# Calculated minimum direct gaps for crystals of space group R-3m

12 crystals of space group R-3m were calculated with PW91 in FLEUR MaX-R8.1. The table gives their minimum direct gaps. Structures were relaxed beforehand with PBEsol. The column of mean atomic mass was taken from the formulas, not computed.

```
crystal,minimum direct gap (eV),mean atomic mass (u)
TlBiS2,0.26,119
YGaN2,1.96,47
Pb2SeS,0.27,131
NaBiS2,1.63,74
Mg3ZnSi2O8,3.73,23
RbScS2,2.48,49
Mg3ZnO4,3.41,25
SrCaF4,7.28,34
B,1.78,11
Sc4InN5,1.42,36
MgPbSe2,0.92,97
NaScSe2,1.92,56
```

A larger minimum direct gap tends to go with a lower mean atomic mass in this set. The trend breaks for RbScS2 and B. Although the minimum direct gap of RbScS2 is larger, at 2.48 eV against 1.78 eV, its mean atomic mass of 49 u is higher than the 11 u of B.

NaScSe2 and Sc4InN5 also go against the tendency. The minimum direct gap of NaScSe2 is larger, 1.92 eV compared with 1.42 eV, while the mean atomic mass of NaScSe2 is higher, 56 u compared with 36 u for Sc4InN5. The minimum direct gap is largest for SrCaF4 at 7.28 eV and smallest for TlBiS2 at 0.26 eV.